### Computed elastic constant C44 and effective electron mass of crystals of space group P-3m1

The table gives elastic constant C44 and effective electron mass of 7 crystals of space group P-3m1. These are calculated values, obtained with WC in SIESTA.

```
crystal,C44 (GPa),electron mass (mₑ)
Sr3ZrTi2O9,119.23,0.562
CaMg2As2,42.72,0.342
ScInCu2O4,11.94,0.470
YIn2N3,85.08,0.118
CsLi3S2,5.74,0.389
CaMg2Sb2,30.12,0.273
CaMg2Bi2,27.21,0.043
```

The elastic constant C44 ranges from 5.74 GPa for CsLi3S2 to 119.23 GPa for Sr3ZrTi2O9. There is no clear trend between the elastic constant C44 and the effective electron mass here.